None of the numbers in this table were measured. They are the formation energy, volume per atom and density of 9 crystals that contain nickel, computed with rev-vdW-DF2 in VASP. The mean atomic mass was not computed in the calculations but derived from the formula.

| crystal | structure | formation energy (eV/atom) | volume per atom (Å³) | mean atomic mass (u) | density (g/cm³) |
|---|---|---|---|---|---|
| NiRuSn8 | I-4c2 | -0.128 | 23.061 | 111 | 7.989 |
| NiPt3Te4 | R3m | -0.267 | 22.347 | 144 | 10.722 |
| NiHg2 | P4/mmm | 0.075 | 19.712 | 153 | 12.913 |
| MnNiSe2 | R3m | -0.306 | 19.608 | 68 | 5.750 |
| VNiBr2N2 | P-6m2 | -0.176 | 16.343 | 50 | 5.037 |
| NiPtS2 | R3m | -0.325 | 16.254 | 79 | 8.119 |
| NiSe | R3m | -0.310 | 15.869 | 69 | 7.202 |
| NiPt3O8 | P-3m1 | -0.653 | 11.321 | 64 | 9.436 |
| NiPtO4 | P2/m | -0.711 | 10.876 | 53 | 8.087 |

No crystal here exceeds NiRuSn8 in volume per atom, which reaches 23.061 Å³, and none falls below NiPtO4, at 10.876 Å³. As a rule of thumb, the volume per atom follows the formation energy here. A crystal whose formation energy is higher mostly has a volume per atom that is larger. One exception is NiHg2. Its formation energy of 0.075 eV/atom is higher than the -0.128 eV/atom of NiRuSn8, but its volume per atom, at 19.712 Å³, is smaller than that of NiRuSn8, at 23.061 Å³. Of the crystals in the table, 4 contain platinum. Their mean volume per atom is 15.200 Å³, against 18.919 Å³ for the others.